**Elemental crystals and their calculated transverse speed of sound and Young's modulus**

Calculations with optB86b-vdW in VASP 6.6.1 provide the transverse speed of sound and Young's modulus of the 10 elemental crystals compiled below.

```
crystal  structure  transverse speed of sound (km/s)  Young's modulus (GPa)
Au             fcc                               1.1                     62
Ge          I4/mmm                               2.5                     75
Ge        P6_3/mmc                               2.8                    100
Si          I4/mmm                               4.6                    116
Cu             fcc                               2.4                    143
Si         diamond                               5.2                    152
Ru             fcc                               3.9                    476
Ru             hcp                               4.1                    516
Os             hcp                               3.5                    658
C          diamond                              12.1                   1108
```

The transverse speed of sound of C, 12.1 km/s, is the highest transverse speed of sound in the set. At the other end lies Au, with 1.1 km/s. In most cases, the Young's modulus is higher where the transverse speed of sound is higher. Si (I4/mmm) and Os depart from this tendency. Si (I4/mmm) has the higher transverse speed of sound (4.6 km/s against 3.5 km/s), yet its Young's modulus (116 GPa) is lower than that of Os (658 GPa).